For 11 crystals that contain oxygen I computed the bulk modulus, longitudinal speed of sound and density with SevenNet-l3i5 in SevenNet 0.13.0, and the results are collected in the table below.

| crystal | structure | bulk modulus (GPa) | longitudinal speed of sound (km/s) | density (g/cm³) |
|---|---|---|---|---|
| Si2CO6 | C2 | 72.36 | 7.38 | 2.8 |
| Ca3MnO4 | P4/mmm | 111.47 | 7.35 | 3.7 |
| Sr2Ti2O5 | P4/mmm | 116.00 | 6.47 | 4.8 |
| NbAlO4 | P2/c | 195.21 | 7.64 | 4.9 |
| MgZnGeSnO6 | R3 | 134.27 | 6.11 | 5.7 |
| Zn4CdSnO6 | Cm | 97.52 | 4.64 | 5.8 |
| MgCdSn2O6 | R3 | 131.86 | 5.75 | 6.2 |
| La2MnSiO6 | P-1 | 158.20 | 5.87 | 6.3 |
| Ba2ZnWO6 | Fm-3m | 122.43 | 4.98 | 7.3 |
| Lu2GaInO6 | R3 | 160.44 | 5.46 | 8.3 |
| ThSeO | P4/nmm | 113.49 | 4.34 | 9.4 |

The density spans from 2.8 g/cm³ for Si2CO6 up to 9.4 g/cm³ for ThSeO. The density and the longitudinal speed of sound broadly run against each other here: where the first is higher, the second is usually lower. This does not hold for NbAlO4 and Ca3MnO4: the density of NbAlO4 is higher (4.9 g/cm³ compared with 3.7 g/cm³), but its longitudinal speed of sound is higher, 7.64 km/s against 7.35 km/s. For MgZnGeSnO6 and Zn4CdSnO6 the density is practically the same (5.7 g/cm³ and 5.8 g/cm³), whereas the longitudinal speed of sound comes out at 6.11 km/s and 4.64 km/s respectively.